## Phosphorus-doped crystals: calculated substitution energy, distance to the site's neighbours and change in volume per atom

The following values of substitution energy, distance to the site's neighbours and change in volume per atom were obtained from MACE-MPA-0+D3(BJ) calculations in MACE for 15 phosphorus-doped crystals.

```
crystal     crystal structure                                                              defect  substitution energy (eV)  mean distance to neighbours (Å)  change in volume (%)
As2Te3                   C2/m                                           P-doped, cell of 30 atoms                     0.810                             2.81                  -2.1
WSeS                     P3m1                                           P-doped, cell of 36 atoms                     0.973                             2.40                  -1.4
Zn2HgSeS2                P3m1                                           P-doped, cell of 36 atoms                     0.737                             2.43                  -1.2
MoSe2                P6_3/mmc                                           P-doped, cell of 24 atoms                     1.164                             2.41                  -1.0
Hf3Se2S4                P-3m1                                           P-doped, cell of 36 atoms                     1.934                             2.53                  -0.6
TaAs                   I4_1md                                           P-doped, cell of 36 atoms                    -0.784                             2.54                  -0.6
ZrHf2Se6                P-3m1                                           P-doped, cell of 36 atoms                     1.717                             2.52                  -0.5
Mg3SeS2                 P-3m1                                           P-doped, cell of 24 atoms                     1.994                             2.57                  -0.5
Mo2Se3S                  P3m1                                           P-doped, cell of 24 atoms                     1.613                             2.40                  -0.4
SiC               zinc blende                                           P-doped, cell of 54 atoms                     1.223                             1.82                  -0.3
ZrHf3Se3S5                 Pm                                           P-doped, cell of 24 atoms                     2.272                             2.53                  -0.2
Cu2ZnSnS4                 I-4                                           P-doped, cell of 32 atoms                     2.893                             2.41                   0.2
MgO                    I4/mmm  P-doped, +0.8% biaxial strain in the (001) plane, cell of 54 atoms                     8.626                             2.26                   1.6
HfTi3O8                  C222                                           P-doped, cell of 36 atoms                     7.226                             2.33                   2.0
Si5SnC6                  P3m1                                           P-doped, cell of 48 atoms                     1.663                             2.16                   2.0
```

Averaged over the 8 crystals that contain selenium, the change in volume per atom is -0.7 %. For the remaining crystals the mean is 0.4 %. The substitution energy broadly follows the change in volume per atom: where the change in volume per atom is larger, the substitution energy is mostly higher too. One exception concerns P-doped SiC and P-doped Hf3Se2S4. The change in volume per atom is larger for P-doped SiC (-0.3 %) than for P-doped Hf3Se2S4 (-0.6 %), while the substitution energy of P-doped SiC, at 1.223 eV, is lower than that of P-doped Hf3Se2S4, at 1.934 eV.